The table below lists the ionisation energy, minimum direct gap and electron affinity of 11 films that contain silicon, as calculated with r2SCAN in VASP. The geometries were taken from an earlier relaxation carried out with PBE.

| crystal | crystal structure | film | ionisation energy (eV) | minimum direct gap (eV) | electron affinity (eV) |
|---|---|---|---|---|---|
| SiCO4(110) | C222_1 | 13.5 Å | 9.085 | 3.656 | 5.4 |
| Si3GeO8(100) | Cmmm | 9.1 Å | 8.145 | 3.539 | 4.6 |
| SiO2(110) | I-42d | 8.9 Å | 8.522 | 4.201 | 4.3 |
| Si2Ge2SnC(010) | Cm | 3.7 Å | 5.018 | 1.144 | 4.1 |
| SiGeO4(001) | P2_1/c | 7.1 Å | 7.565 | 3.653 | 3.9 |
| Si3Ge(001) | C2/m | 6.7 Å, H-capped | 5.341 | 2.046 | 3.4 |
| SiGe(110) | zinc blende | 6.0 Å, H-capped | 4.905 | 1.795 | 3.1 |
| Si3Sn(11-20) | R3m | 4.1 Å, H-capped | 5.247 | 2.271 | 3.0 |
| HfSiC2(11-20) | R3m | 9.9 Å | 3.795 | 1.134 | 2.8 |
| Si2GeSn(11-20) | P3m1 | 4.1 Å, H-capped | 5.637 | 3.370 | 2.6 |
| K2SiF6(110) | – | 12 Å, F at the surface | 8.791 | 7.783 | 1.0 |

At one end of the range lies SiCO4(110), whose ionisation energy of 9.085 eV is the highest in the table. At the other end lies HfSiC2(11-20), with 3.795 eV. On the whole, a larger minimum direct gap is accompanied by a higher ionisation energy, though some exceptions occur. The trend does not hold for SiO2(110) and SiCO4(110): although SiO2(110) has the larger minimum direct gap of the two (4.201 eV against 3.656 eV), its ionisation energy of 8.522 eV is lower than the 9.085 eV of SiCO4(110). Averaged over the 4 crystals that contain oxygen, the ionisation energy comes to 8.329 eV, against 5.533 eV for the crystals that do not.